Crystals of space group R32 that contain tungsten: Young's modulus, lattice parameter a and elastic constant C12

The table below lists the Young's modulus, lattice parameter a and elastic constant C12 of 7 crystals of space group R32 that contain tungsten. All values were calculated with PET-OMat-S in UPET.

```
crystal,Young's modulus (GPa),a (Å),C12 (GPa)
TaW2N3,428.9,5.0208,205
W3P2C,363.5,5.4719,176
W5Mo3,303.1,7.1698,172
Nb3W5,191.6,7.3123,172
Ti3W5,176.3,7.1734,166
Ti3Al2W3,175.2,7.1344,116
Hf3Ga2W3,72.9,7.3566,132
```

The lattice parameter a runs from 5.0208 Å for TaW2N3 up to 7.3566 Å for Hf3Ga2W3. Crystals with a larger lattice parameter a mostly have a lower Young's modulus. Here is one case that does not fit: the lattice parameter a is 7.3123 Å for Nb3W5 and 7.1344 Å for Ti3Al2W3, while the Young's modulus is 191.6 GPa for Nb3W5 and 175.2 GPa for Ti3Al2W3, so Nb3W5 has the higher Young's modulus of the two.